The mean nearest-neighbour distance and Fermi velocity of 8 crystals that contain selenium are shown below. They were computed with SIESTA 5.4.2 at the vdW-DF-cx level.

| crystal | mean nearest-neighbour distance (Å) | mean Fermi velocity (×10⁵ m/s) |
|---|---|---|
| ZrSe2 (fluorite) | 2.8461 | 3.1 |
| AlAuSe2 (R3m) | 2.4641 | 3.4 |
| CuGeAsSe (R3m) | 2.3992 | 4.1 |
| ZnSnSe2 (P4mm) | 2.6671 | 4.5 |
| PbSe (CsCl type) | 3.2509 | 4.6 |
| CuSe (wurtzite) | 2.3710 | 4.6 |
| NiSe2 (CdI2 type) | 2.4147 | 5.0 |
| InSe (zinc blende) | 2.8379 | 5.2 |

Knowing the mean nearest-neighbour distance of a crystal in this table says little about its Fermi velocity. ZrSe2 and InSe show how the Fermi velocity can differ at a similar mean nearest-neighbour distance. The mean nearest-neighbour distance is 2.8461 Å and 2.8379 Å. The Fermi velocity is 3.1 ×10⁵ m/s and 5.2 ×10⁵ m/s. The Fermi velocity ranges from 3.1 ×10⁵ m/s for ZrSe2 to 5.2 ×10⁵ m/s for InSe.